## Calculated minimum direct gap and electron affinity for films with (11-20) faces

Listed below are the minimum direct gap and electron affinity of 15 films with (11-20) faces. All values were calculated with PBE using GPAW 26.7.0. Structures relaxed beforehand with PBEsol were used.

```
crystal              crystal structure                    film  minimum direct gap (eV)  electron affinity (eV)
MgBeO2(11-20)                     P3m1                   4.5 Å                     3.32                   2.127
AgBiS2(11-20)                     R-3m                   4.1 Å                     2.24                   3.021
CdZnS2(11-20)                      R3m                   3.9 Å                     2.61                   3.426
Zn2SeS(11-20)                      R3m                   5.8 Å                     2.30                   3.585
Al2GaInP4(11-20)                  P3m1                   7.8 Å                     1.90                   3.640
Al2InAs3(11-20)                   P3m1                   4.1 Å                     1.93                   3.659
ZnSnTeSe(11-20)                    R3m                  10.2 Å                     1.10                   3.737
GaAlN2(11-20)                     P3m1                   4.7 Å                     1.65                   3.801
NaBiSe2(11-20)                     R3m                   4.9 Å                     1.47                   3.909
CdSe(11-20)                   wurtzite                   6.4 Å                     1.79                   4.018
ScAgS2(11-20)                      R3m                   5.5 Å                     1.63                   4.064
Mg2Zn5Cd3O10(11-20)                  –  8 Å, Mg at the surface                     1.19                   4.394
ZnSiP2(11-20)                      R3m                   7.5 Å                     0.87                   4.707
Cd3Hg2Ge5N10(11-20)                  –  8 Å, Hg at the surface                     0.47                   5.032
CaSb2O6(11-20)                   P-31m                   5.3 Å                     1.82                   5.329
```

The largest minimum direct gap in the table is found for MgBeO2(11-20) (3.32 eV), the smallest for Cd3Hg2Ge5N10(11-20) (0.47 eV). The minimum direct gap mostly decreases as the electron affinity increases. An exception is CaSb2O6(11-20): its electron affinity is larger than that of ZnSnTeSe(11-20) (5.329 eV against 3.737 eV), yet its minimum direct gap is larger (1.82 eV against 1.10 eV).